Calculated density of states near the Fermi level, Fermi velocity, density and lattice parameter a for crystals of space group I4/mmm that contain copper

Below, the table shows the density of states near the Fermi level, Fermi velocity, density and lattice parameter a of 6 crystals of space group I4/mmm that contain copper, as we calculate them with r2SCAN+rVV10 in VASP 6.6.1.

```
crystal	DOS within 0.2 eV of the Fermi level (states/eV per atom)	mean Fermi velocity (×10⁵ m/s)	density (g/cm³)	a (Å)
CdCu2	0.27	11.543	9.37	3.028
ScCu2	0.35	5.363	6.46	3.262
GaCu2	0.23	11.321	8.79	3.032
NiCu2	0.60	4.941	9.39	2.494
Cu2Pd	0.25	9.139	10.31	2.937
Cu2Pt	0.34	8.463	14.08	2.797
```

At 3.262 Å, the lattice parameter a of ScCu2 is the largest lattice parameter a in the table. The smallest lattice parameter a belongs to NiCu2, with 2.494 Å. The lattice parameter a and the density mostly move in opposite directions: a larger lattice parameter a usually comes with a lower density. Cu2Pd does not follow this trend. Its lattice parameter a is larger than that of NiCu2 (2.937 Å against 2.494 Å), but its density is higher (10.31 g/cm³ against 9.39 g/cm³).